## Calculated surface energy, density of states near the Fermi level and work function for films with (110) faces

The table below lists the surface energy, density of states near the Fermi level and work function of 11 films with (110) faces, all calculated with PBE in SIESTA.

<table>
<tr><th>crystal</th><th>crystal structure</th><th>film</th><th>surface energy (J/m²)</th><th>DOS within 0.2 eV of the Fermi level (states/eV per atom)</th><th>work function (eV)</th></tr>
<tr><td>Ta2NbC3(110)</td><td>I4/mmm</td><td>4.5 Å</td><td>1.770</td><td>0.353</td><td>3.19</td></tr>
<tr><td>ZrTaC2(110)</td><td>P4/mmm</td><td>9.2 Å</td><td>1.486</td><td>0.227</td><td>3.29</td></tr>
<tr><td>Fe4Ni(110)</td><td>I4/m</td><td>4.5 Å</td><td>2.969</td><td>1.280</td><td>3.54</td></tr>
<tr><td>Ti2ZnPd(110)</td><td>P4mm</td><td>4.5 Å</td><td>1.750</td><td>0.996</td><td>3.57</td></tr>
<tr><td>In3Sn2(110)</td><td>C2/m</td><td>9.2 Å</td><td>0.320</td><td>0.403</td><td>3.78</td></tr>
<tr><td>Co2CuAg(110)</td><td>P4mm</td><td>7.6 Å</td><td>1.638</td><td>0.715</td><td>4.26</td></tr>
<tr><td>Nb2SiC(110)</td><td>P4/mmm</td><td>4.8 Å</td><td>0.465</td><td>0.521</td><td>4.43</td></tr>
<tr><td>Zn2NiPd(110)</td><td>Pmmm</td><td>6.5 Å</td><td>1.562</td><td>0.378</td><td>4.53</td></tr>
<tr><td>AlNi(110)</td><td>CsCl type</td><td>10.1 Å</td><td>1.733</td><td>0.511</td><td>4.56</td></tr>
<tr><td>Fe(110)</td><td>bcc</td><td>4.0 Å</td><td>2.679</td><td>1.195</td><td>4.56</td></tr>
<tr><td>Ir(110)</td><td>fcc</td><td>5.5 Å</td><td>3.333</td><td>1.815</td><td>4.82</td></tr>
</table>

If you sort by density of states near the Fermi level, Ir(110) comes out on top with 1.815 states/eV per atom and ZrTaC2(110) at the bottom with 0.227 states/eV per atom. On the whole, density of states near the Fermi level and surface energy rise together here. Where the density of states near the Fermi level is higher, the surface energy is usually higher as well. Compare Nb2SiC(110) with Ta2NbC3(110). Although Nb2SiC(110) has the higher density of states near the Fermi level, 0.521 states/eV per atom against 0.353 states/eV per atom, its surface energy of 0.465 J/m² is lower than that of Ta2NbC3(110), 1.770 J/m². Compare Nb2SiC(110) and AlNi(110). Their density of states near the Fermi level is almost equal, 0.521 states/eV per atom and 0.511 states/eV per atom, while the surface energy is 0.465 J/m² for Nb2SiC(110) and 1.733 J/m² for AlNi(110).